For 12 crystals of space group R3m I have put together the density of states near the Fermi level, formation energy and mean nearest-neighbour distance below. None of these numbers are measured. They come from PBE calculations run in VASP. The mean atomic mass is not a result of the calculations. It follows directly from the formula.

```
crystal     DOS within 0.2 eV of the Fermi level (states/eV per atom)  formation energy (eV/atom)  mean atomic mass (u)  mean nearest-neighbour distance (Å)
Mo4Ge3Sn                                                         0.72                       0.341                 90.05                                2.563
NbGe2B                                                           0.34                       0.151                 62.24                                2.399
GaIn3As3N                                                        0.14                       0.077                 81.62                                2.463
Li2MgSiGe2                                                       0.21                      -0.143                 35.26                                2.558
AgInTe2                                                          0.19                      -0.240                119.47                                2.800
Li2Cd4AuPt                                                       0.29                      -0.308                106.95                                2.785
Li4CuAgBi2                                                       0.06                      -0.332                 77.14                                2.845
Pt4Si3Ge                                                         0.24                      -0.477                117.15                                2.512
BaHfBiSb                                                         0.24                      -0.602                161.64                                3.111
TaNb3CO3                                                         0.44                      -1.261                 64.96                                2.226
HfTiN2                                                           0.40                      -1.438                 63.59                                2.036
TiBiO3                                                           0.67                      -1.996                 60.97                                2.050
```

Of the crystals in the table, BaHfBiSb has the largest mean nearest-neighbour distance (3.111 Å) and HfTiN2 the smallest mean nearest-neighbour distance (2.036 Å). As a rough guide, the crystals whose mean nearest-neighbour distance is larger are mostly also the ones whose mean atomic mass is higher.

An example that does not fit is Li2MgSiGe2, whose mean nearest-neighbour distance of 2.558 Å is larger than the 2.226 Å of TaNb3CO3, while its mean atomic mass, at 35.26 u, is lower than the 64.96 u of TaNb3CO3. Li4CuAgBi2 and Pt4Si3Ge go against the trend as well. The mean nearest-neighbour distance of Li4CuAgBi2 is larger (2.845 Å compared with 2.512 Å), but its mean atomic mass (77.14 u) is lower than that of Pt4Si3Ge (117.15 u). The mean nearest-neighbour distance is almost identical for Mo4Ge3Sn and Li2MgSiGe2, at 2.563 Å and 2.558 Å. Their mean atomic mass is not: 90.05 u for Mo4Ge3Sn and 35.26 u for Li2MgSiGe2.